## Computed band gaps of selected crystals of space group P-4m2

Calculations were carried out with VASP at the PBEsol+SOC level for 6 crystals of space group P-4m2. The band gaps obtained are listed below. Prior to these calculations, the structures were relaxed with r2SCAN. Unlike the other quantities, the mean atomic mass follows from the composition alone and was not obtained from the calculations.

| crystal | mean atomic mass (u) | band gap (eV) |
|---|---|---|
| HfSnO4 | 60.2 | 1.9 |
| AlInAs2 | 72.9 | 0.5 |
| MnBeSe2 | 55.5 | 0.1 |
| ReW7 | 184.1 | 0.0 |
| NbW7 | 172.5 | 0.0 |
| W7Mo | 172.9 | 0.0 |

Where the band gap is larger, the mean atomic mass is mostly lower. A departure from this tendency is seen for HfSnO4 and MnBeSe2. Although the band gap of HfSnO4 (1.9 eV) is larger than that of MnBeSe2 (0.1 eV), its mean atomic mass is higher, at 60.2 u against 55.5 u. A mean band gap of 0.0 eV is obtained for the 3 crystals that contain tungsten, compared with 0.8 eV for the rest.